For 11 crystals that contain oxygen we calculated the Young's modulus, maximum zone-centre phonon frequency without LO shift and bulk modulus with MACE-MPA-0 in MACE 0.3.16. The values are set out in the following table. The mean atomic mass is not a calculated result: it follows directly from the chemical formula.

| crystal | structure | Young's modulus (GPa) | max. phonon at Γ, no LO shift (cm⁻¹) | bulk modulus (GPa) | mean atomic mass (u) |
|---|---|---|---|---|---|
| BaGaBO4 | Pnma | 107.5 | 1199 | 98 | 40 |
| NaAgGeO3 | Pmm2 | 58.2 | 801 | 56 | 42 |
| TiZnO3 | Pna2_1 | 170.0 | 770 | 139 | 32 |
| Ca2LaTaO6 | C2/m | 133.7 | 733 | 127 | 50 |
| Si3Sn9O16 | C222 | 65.1 | 648 | 69 | 50 |
| Hf2TiNbO8 | P2 | 105.1 | 645 | 149 | 52 |
| LaScO3 | C2/m | 124.2 | 559 | 111 | 46 |
| LaAuO2 | Pnnm | 75.1 | 535 | 72 | 92 |
| MgZn2SnO4 | Pm | 53.1 | 504 | 75 | 42 |
| Sc2BiIO4 | P4/mmm | 76.8 | 492 | 84 | 61 |
| MgCoPt2O4 | P2/m | 153.9 | 491 | 130 | 67 |

Broadly, mean atomic mass and maximum zone-centre phonon frequency without LO shift move in opposite directions: where the mean atomic mass is higher, the maximum zone-centre phonon frequency without LO shift is usually lower. Compare Ca2LaTaO6 with MgZn2SnO4: mean atomic mass 50 u against 42 u, maximum zone-centre phonon frequency without LO shift 733 cm⁻¹ against 504 cm⁻¹. Here the higher mean atomic mass comes with a higher maximum zone-centre phonon frequency without LO shift, contrary to the tendency. The highest maximum zone-centre phonon frequency without LO shift belongs to BaGaBO4 (1199 cm⁻¹) and the lowest to MgCoPt2O4 (491 cm⁻¹).